The table below lists the product of resistivity and mean free path, Fermi velocity and Drude plasma energy of 6 crystals that contain tantalum, all calculated with PBE+D3(BJ) in VASP.

| crystal | resistivity × mean free path (×10⁻¹⁶ Ω m²) | mean Fermi velocity (×10⁵ m/s) | Drude plasma energy (eV) |
|---|---|---|---|
| TaO2 (R3m) | 11.672 | 1.813 | 2.95 |
| TaTe2 (R3m) | 18.813 | 2.705 | 2.71 |
| TaO2 (R-3m) | 9.594 | 3.116 | 4.53 |
| TaTe2 (R-3m) | 14.732 | 5.023 | 4.17 |
| TaSe2 (R-3m) | 14.280 | 5.319 | 4.47 |
| TaSe2 (CdI2 type) | 14.099 | 5.712 | 4.62 |

- Of all crystals in the table, TaSe2 (CdI2 type) has the highest Fermi velocity (5.712 ×10⁵ m/s) and TaO2 (R3m) the lowest Fermi velocity (1.813 ×10⁵ m/s).
- There is a rough trend that the Drude plasma energy is higher where the Fermi velocity is higher.
- TaTe2 (R3m) and TaO2 (R3m) go the other way. Although the Fermi velocity of TaTe2 (R3m) (2.705 ×10⁵ m/s) is higher than that of TaO2 (R3m) (1.813 ×10⁵ m/s), the Drude plasma energy of TaTe2 (R3m) (2.71 eV) is lower than that of TaO2 (R3m) (2.95 eV).